PBEsol calculations with GPAW were performed for 11 crystals that contain cadmium, and the resulting density, band gap and formation energy are given in the table. Mean atomic masses were obtained from the formulae rather than from the calculations. The band gaps calculated with PBEsol are expected to be smaller than those found in experiment.

| crystal | structure | mean atomic mass (u) | density (g/cm³) | band gap (eV) | formation energy (eV/atom) |
|---|---|---|---|---|---|
| CdAuP3 | C2/m | 80 | 6.7 | 0.000 | −0.0357 |
| CaCd2 | P6/mmm | 88 | 5.9 | 0.000 | −0.3421 |
| ZnCdSn2Sb4 | I-4 | 113 | 5.8 | 0.000 | −0.0059 |
| Cd3Se2S | P-3m1 | 88 | 6.8 | 0.000 | −0.4908 |
| CdSn2Pb3Se6 | Cmmm | 120 | 7.5 | 0.000 | −0.4782 |
| Mg2CdSnO4 | P4/mmm | 43 | 5.7 | 0.000 | −1.6539 |
| Cd3Os4Si3 | C2/m | 118 | 13.2 | 0.000 | 0.0556 |
| CaGa2CdPd | P4/nmm | 80 | 6.6 | 0.000 | −0.5479 |
| Ga4CdNiBi4 | C222 | 129 | 8.9 | 0.000 | 0.0896 |
| V2Cd2O7 | Fd-3m | 40 | 6.0 | 1.420 | −1.8494 |
| CdCl2 | rutile | 61 | 4.1 | 2.473 | −1.1153 |

Among the crystals listed, Cd3Os4Si3 exhibits the highest density, at 13.2 g/cm³, while CdCl2 exhibits the lowest, at 4.1 g/cm³. Crystals with a higher density tend to show a higher mean atomic mass as well. This tendency is not followed by CdAuP3 and ZnCdSn2Sb4. Although the density of CdAuP3 is higher (6.7 g/cm³ against 5.8 g/cm³), its mean atomic mass of 80 u is lower than the 113 u of ZnCdSn2Sb4. More room per atom (32.3 Å³ against 19.8 Å³) explains why ZnCdSn2Sb4 is less dense than CdAuP3, in spite of the heavier atoms of ZnCdSn2Sb4. A similar exception is presented by CaGa2CdPd and CaCd2. For CaGa2CdPd, a higher density was calculated (6.6 g/cm³, compared with 5.9 g/cm³ for CaCd2), but the mean atomic mass obtained for CaGa2CdPd (80 u) is lower than that of CaCd2, which amounts to 88 u. The lower density of CaCd2 compared with CaGa2CdPd, despite its heavier atoms, is accounted for by its volume per atom, which is 24.7 Å³ against 20.1 Å³. Although the densities of CaCd2 and V2Cd2O7 are almost equal, at 5.9 g/cm³ and 6.0 g/cm³, their mean atomic masses differ markedly, at 88 u and 40 u.